**Results: mean nearest-neighbour distance and density of states near the Fermi level for films that contain calcium**

Below are the mean nearest-neighbour distance and density of states near the Fermi level for 12 films that contain calcium. All values are my own calculations, done with PBE in Quantum ESPRESSO.

| crystal | crystal structure | film | mean nearest-neighbour distance (Å) | DOS within 0.2 eV of the Fermi level (states/eV per atom) |
|---|---|---|---|---|
| Ca2LaY(0001) | – | 9 Å, Ca at the surface | 3.548 | 1.489 |
| Ca4CdAgSi2(010) | – | 8 Å, Cd at the surface | 2.855 | 0.613 |
| CaZnCd(010) | Ima2 | 4.0 Å | 2.815 | 0.603 |
| CaCu2Si2(100) | I4/mmm | 4.1 Å | 2.460 | 0.576 |
| Ca2Pd3Te5(11-20) | – | 10 Å, Ca at the surface | 2.822 | 0.526 |
| CaSb2(010) | P2_1/m | 8.6 Å | 3.008 | 0.488 |
| SrCaSi2(001) | – | 8 Å, Sr at the surface | 2.754 | 0.480 |
| CaLaSi2(001) | – | 8 Å, La at the surface | 2.757 | 0.443 |
| Sr4Ca6N5(11-20) | – | 9 Å, Sr at the surface | 2.330 | 0.387 |
| Ca6Mg4N5(11-20) | – | 9 Å, Mg at the surface | 2.161 | 0.379 |
| CaSi2(11-20) | CdI2 type | 7.8 Å | 2.652 | 0.376 |
| Ca3Cu2Cl2O4(101) | I4/mmm | 3.8 Å | 2.194 | 0.319 |

Of all entries, Ca2LaY(0001) comes out with the highest density of states near the Fermi level (1.489 states/eV per atom). The lowest density of states near the Fermi level is that of Ca3Cu2Cl2O4(101), at 0.319 states/eV per atom. On the whole, the density of states near the Fermi level is higher where the mean nearest-neighbour distance is larger. I note CaSb2(010) against CaZnCd(010) as an exception: the mean nearest-neighbour distance is 3.008 Å vs. 2.815 Å, so the mean nearest-neighbour distance of CaSb2(010) is larger, while its density of states near the Fermi level, 0.488 states/eV per atom, is lower than the 0.603 states/eV per atom I get for CaZnCd(010). I see the same break in the pattern for CaLaSi2(001) compared with CaCu2Si2(100). CaLaSi2(001) has a larger mean nearest-neighbour distance, 2.757 Å to 2.460 Å, while its density of states near the Fermi level (0.443 states/eV per atom) is lower than that of CaCu2Si2(100) (0.576 states/eV per atom).